The table lists the lattice parameter a and lattice parameter b of 7 crystals of space group Imma that contain aluminium. All values were calculated with PBE in GPAW 26.7.0.

```
crystal   a (Å)   b (Å)
AlGaH6    6.475  6.5613
ScHfAlGa  6.129  8.0391
MgAl      6.109  8.4822
LuAlSn    5.418  6.2464
AlInO3    5.317  7.6085
YAlO3     5.257  7.5161
AlCo      5.155  7.6577
```

MgAl has the largest lattice parameter b in the table, at 8.4822 Å. LuAlSn has the smallest lattice parameter b, at 6.2464 Å. Sorting by lattice parameter b leaves the lattice parameter a scattered without a visible pattern.